For 11 point defects in crystals that contain sodium the table gives density of states near the Fermi level and change in volume per atom, each value calculated at the PBEsol level with VASP.

```
crystal     crystal structure                                                                defect  DOS within 0.4 eV of the Fermi level (states/eV per atom)  change in volume (%)
NaCdO2                   R-3m                                                              14.3% Mn                                                      0.538                 −2.74
Na2Zn2SbAs               P4mm                                                                25% Li                                                      0.156                 −1.06
NaPb3              Cu3Au type                                                              8.33% In                                                      0.453                 −0.85
Na2Ti2Sb2O             I4/mmm                                            Li-doped, cell of 35 atoms                                                      0.487                 −0.24
NaSn5                 P-42_1m                                            Sb-doped, cell of 24 atoms                                                      0.260                 −0.15
NaZnSb                 P4/nmm                                            Ag-doped, cell of 24 atoms                                                      0.161                 −0.09
NaLiPd6                  C2/m                       16.7% Pt, +2% biaxial strain in the (001) plane                                                      0.978                  0.35
NaAlSi                 P4/nmm  Zn-doped, +0.75% biaxial strain in the (001) plane, cell of 24 atoms                                                      0.194                  0.39
NaZnH3       cubic perovskite                                            Cd-doped, cell of 40 atoms                                                      0.110                  0.80
NaCu4S4                 P-3m1                                                                25% Cl                                                      0.687                 11.05
Na5Cd2As3              I4/mmm                                                                20% Ba                                                      0.267                 11.65
```

As far as this table goes, the density of states near the Fermi level and the change in volume per atom have no clear connection. Na5Cd2As3 with 20% Ba comes out with the largest change in volume per atom in the table, 11.65 %, while NaCdO2 with 14.3% Mn has the smallest, −2.74 %.